The table lists 10 point defects in crystals that contain molybdenum. For each one it gives the change in volume per atom, density of states near the Fermi level and distance to the site's neighbours. All values were calculated with PBEsol in Quantum ESPRESSO 7.5.

| crystal | crystal structure | defect | change in volume (%) | DOS within 0.4 eV of the Fermi level (states/eV per atom) | mean distance to neighbours (Å) |
|---|---|---|---|---|---|
| Zr3Ta3Mo2Si4 | Amm2 | W-doped, cell of 24 atoms | -0.059 | 0.636 | 3.0193 |
| Ta3Mo3N4 | P4mm | 25% P | 10.931 | 0.437 | 2.5971 |
| NbMoCN | P3m1 | O-doped, cell of 36 atoms | -0.258 | 0.305 | 2.2430 |
| RuMo7N8 | P-3m1 | 14.3% Nb | 0.959 | 0.467 | 2.2370 |
| Ta3Al2Mo3C4 | P3m1 | 11.1% Nb | 0.417 | 0.423 | 2.1570 |
| TiNbMo2N4 | P2/m | 12.5% W | 0.098 | 0.328 | 2.1538 |
| WMoN2 | P6_3/mmc | C-doped, cell of 32 atoms | 0.192 | 0.369 | 2.1530 |
| Cr2Mo2CN3 | P3m1 | 25% W | 0.382 | 0.515 | 2.1415 |
| Mo2C | Pbcn | 25% B | 1.160 | 0.538 | 2.1361 |
| HfMoN2 | P-6m2 | 25% V | -1.554 | 0.543 | 2.1213 |

- Knowing the change in volume per atom of a crystal in this table does not help you guess its distance to the site's neighbours.
- Take the 3 crystals that contain tantalum. On average, their change in volume per atom is 3.763 %. The other crystals average 0.140 %.
- Of all crystals in the table, Ta3Mo3N4 with 25% P has the largest change in volume per atom (10.931 %). HfMoN2 with 25% V has the smallest change in volume per atom (-1.554 %).